Table of energy above the bulk, electron affinity, layer spacing and effective electron mass for sheets that contain bromine

For 6 sheets that contain bromine, the energy above the bulk, electron affinity, layer spacing and effective electron mass were calculated with PBE+D3(BJ) using VASP, and the results are collected in the following table.

| crystal | form | energy above the bulk (J/m²) | electron affinity (eV) | layer spacing (Å) | electron mass (mₑ) |
|---|---|---|---|---|---|
| AuBr | 5 layers | 0.308 | 3.740 | 6.208 | 0.618 |
| CuTeBr | 2 layers | 0.409 | 4.197 | 5.566 | 0.737 |
| BiBr3 | 2 layers | 0.180 | 4.269 | 6.450 | 0.466 |
| InBr3 | 2 layers | 0.192 | 4.506 | 6.379 | 0.476 |
| AgSbBr4 | 2 layers | 0.223 | 4.623 | 6.257 | 0.432 |
| GaAgBr4 | 2 layers | 0.240 | 4.755 | 6.099 | 0.504 |

- Crystals with a higher energy above the bulk tend to have a larger effective electron mass as well, although the relation is not strict.
- A case that does not fit is that of AgSbBr4 and BiBr3. The energy above the bulk is 0.223 J/m² for AgSbBr4 and 0.180 J/m² for BiBr3, and the effective electron mass is 0.432 mₑ and 0.466 mₑ, so the crystal with the higher energy above the bulk here has the smaller effective electron mass.
- The effective electron mass ranges from 0.432 mₑ for AgSbBr4 to 0.737 mₑ for CuTeBr.